# Table of density of states near the Fermi level and mean nearest-neighbour distance for a set of films that contain silicon

Here are 9 films that contain silicon with their density of states near the Fermi level and mean nearest-neighbour distance. Every value was computed with PBE, and the runs were done in VASP 6.6.1.

| crystal | crystal structure | film | DOS within 0.2 eV of the Fermi level (states/eV per atom) | mean nearest-neighbour distance (Å) |
|---|---|---|---|---|
| TiVSi4(110) | F222 | 8.1 Å | 0.67 | 2.4707 |
| TiSiSn(001) | – | 7 Å, Sn at the surface | 0.66 | 2.5928 |
| SrSi(001) | Cmcm | 8.1 Å | 0.66 | 2.8258 |
| HfTiMo2Si4(100) | – | 8 Å, Hf at the surface | 0.61 | 2.4616 |
| CaNi2Si2(100) | I4/mmm | 6.0 Å | 0.55 | 2.4046 |
| ZrSi(010) | Cmcm | 5.0 Å | 0.53 | 2.6741 |
| CoIrSi4(11-20) | R-3m | 3.9 Å | 0.47 | 2.2930 |
| CoPdSi2(010) | P2_1/m | 9.9 Å | 0.40 | 2.2766 |
| Si2GeC(11-20) | P3m1 | 8.7 Å | 0.17 | 2.0668 |

As a rule, though not without exceptions, a crystal with a larger mean nearest-neighbour distance in this table also has a higher density of states near the Fermi level. An exception to this trend shows up with ZrSi(010) and TiVSi4(110). Although ZrSi(010) has the larger mean nearest-neighbour distance of the two (2.6741 Å against 2.4707 Å), its density of states near the Fermi level is lower, at 0.53 states/eV per atom against 0.67 states/eV per atom. The density of states near the Fermi level spans from 0.17 states/eV per atom for Si2GeC(11-20) up to 0.67 states/eV per atom for TiVSi4(110). The mean density of states near the Fermi level is 0.65 states/eV per atom among the 3 crystals that contain titanium and 0.46 states/eV per atom among the rest.